### Crystals of three elements compared by maximum atomic spin moment and band gap

VASP 6.6.1 calculations with HSE06 gave the maximum atomic spin moment and band gap of the 8 crystals of three elements in the table. Structures were relaxed beforehand with PBE+D3(BJ).

```
crystal	structure	max. spin moment of an atom (μB)	band gap (eV)
TiPTe3	R-3	1.061	0.0
ZrVS4	P-3m1	1.249	0.0
VPt2Te6	C2/m	1.971	0.0
CrSiTe3	R-3	3.396	0.6
MnBi2Te4	R-3m	4.447	0.7
NiICl	R3m	1.546	2.0
MnPbI4	R-3m	4.538	3.1
GdBrO	P4/nmm	6.848	5.4
```

On the whole, the maximum atomic spin moment is larger for crystals whose band gap is larger. An exception: NiICl has a larger band gap than CrSiTe3 (2.0 eV against 0.6 eV), yet its maximum atomic spin moment is smaller (1.546 μB against 3.396 μB).